Calculated change in volume per atom and distance to the site's neighbours of point defects in crystals that contain nitrogen

Using CP2K 2026.2 with LDA, change in volume per atom and distance to the site's neighbours were computed for 14 point defects in crystals that contain nitrogen, and these values make up the table below.

| crystal | crystal structure | defect | change in volume (%) | mean distance to neighbours (Å) |
|---|---|---|---|---|
| Y2Sc5InN8 | C222 | 10% Ti | -1.3 | 2.166 |
| In3As2N | P3m1 | 12.5% S | -0.6 | 2.583 |
| B6P5N | Cm | 20% S | 0.0 | 1.984 |
| In3AsPN | P3m1 | S-doped, cell of 24 atoms | 0.3 | 2.575 |
| Si3Ge3N8 | Pm | O-doped, cell of 28 atoms | 1.3 | 1.835 |
| P3N5 | Imm2 | Ge-doped, cell of 32 atoms | 1.4 | 1.771 |
| AlGa2In3N6 | Cm | 16.7% C | 1.4 | 2.058 |
| YSc2InN4 | Pmm2 | 25% C, +2% biaxial strain in the (001) plane | 1.6 | 2.353 |
| GaInSbN | P3m1 | 11.1% Sn | 1.8 | 2.096 |
| ZrN | rock salt | 25% C | 1.9 | 2.275 |
| Sc2AlN3 | P2/m | 16.7% C | 2.0 | 2.182 |
| ZrTiCN | R3m | 14.3% Sn | 2.0 | 2.229 |
| SiC2N4 | Pn-3m | Ga-doped, cell of 56 atoms | 2.0 | 1.843 |
| GaAlN2 | P3m1 | 12.5% Sn | 3.0 | 2.078 |

Within this table, distance to the site's neighbours and change in volume per atom show no clear relation. The change in volume per atom ranges from -1.3 % for Y2Sc5InN8 with 10% Ti up to 3.0 % for GaAlN2 with 12.5% Sn. Both Y2Sc5InN8 with 10% Ti and Sc2AlN3 with 16.7% C have close values of distance to the site's neighbours (2.166 Å and 2.182 Å), yet Y2Sc5InN8 with 10% Ti has a change in volume per atom of -1.3 % and Sc2AlN3 with 16.7% C one of 2.0 %.